Using PBE in Quantum ESPRESSO, the mean nearest-neighbour distance, surface energy and band gap were calculated for 8 films that contain fluorine, and the results are tabulated below.

| crystal | crystal structure | film | mean nearest-neighbour distance (Å) | surface energy (J/m²) | band gap (eV) |
|---|---|---|---|---|---|
| BaF2(111) | fluorite | 14.4 Å | 2.685 | 0.28 | 6.10 |
| SrPbF4(11-20) | R-3m | 4.2 Å | 2.347 | 0.29 | 5.19 |
| Ag2F(11-20) | CdI2 type | 7.6 Å | 2.457 | 0.58 | 0.00 |
| Ca2PbF6(10-10) | P-3m1 | 7.0 Å | 2.259 | 0.50 | 4.69 |
| SrAgSeF(100) | P4/nmm | 10.5 Å | 2.557 | 0.60 | 0.67 |
| BePdF6(11-20) | R-3 | 12.0 Å | 1.744 | 0.37 | 0.22 |
| CaF2(111) | fluorite | 6.3 Å | 2.362 | 0.37 | 6.51 |
| CuF2(001) | P2_1/c | 9.4 Å | 1.898 | 0.53 | 0.00 |

On the whole, the band gap falls as the surface energy rises. SrAgSeF(100) and CuF2(001) run against this: SrAgSeF(100) has the higher surface energy (0.60 J/m² against 0.53 J/m²), yet its band gap is larger, 0.67 eV against 0.00 eV.